**Results for crystals that contain fluorine: density and volume per atom**

The density and volume per atom in this table rest on calculations with PET-MAD-S 1.6 in UPET and cover 9 crystals that contain fluorine. The mean atomic mass does not come from the calculations. It follows from the formula.

```
crystal	structure	density (g/cm³)	volume per atom (Å³)	mean atomic mass (u)
KNaF2	P4/mmm	2.568	16.2	25
SnSbF	P-6m2	6.977	20.6	86
CaF2	Pmc2_1	3.069	14.1	26
AgPF4	Cmmm	3.993	14.9	36
SnBiF	P-6m2	8.811	21.8	116
Tl6SiGeF14	Cmmm	7.179	16.7	72
Ba2BrClF2	P4mm	4.826	24.5	71
K2AgWF6	Fm-3m	4.668	17.2	48
Na2AlGaF8	Amm2	3.299	12.4	25
```

At 24.5 Å³, the volume per atom of Ba2BrClF2 is the largest in the table. The smallest volume per atom belongs to Na2AlGaF8, with 12.4 Å³. The volume per atom and the mean atomic mass mostly rise together: a larger volume per atom usually comes with a higher mean atomic mass. Against the trend, the mean atomic mass of Ba2BrClF2 is lower than that of SnSbF, 71 u against 86 u, although its volume per atom is larger, 24.5 Å³ against 20.6 Å³.